Computed basal-plane Drude plasma energy and density of states near the Fermi level for a set of crystals of the CdI2 type that contain tellurium

Here we compare 6 crystals of the CdI2 type that contain tellurium in terms of their basal-plane Drude plasma energy and density of states near the Fermi level. The values were computed with rev-vdW-DF2, using VASP 6.6.1.

| crystal | basal-plane Drude plasma energy (eV) | DOS within 0.2 eV of the Fermi level (states/eV per atom) |
|---|---|---|
| RhTe2 | 5.79 | 0.6 |
| IrTe2 | 5.42 | 0.6 |
| NiTe2 | 5.33 | 0.6 |
| CoTe2 | 5.05 | 0.5 |
| PtTe2 | 4.71 | 0.4 |
| HfTe2 | 2.74 | 0.3 |

Crystals with a higher basal-plane Drude plasma energy mostly show a higher density of states near the Fermi level too, even if a few do not follow this pattern.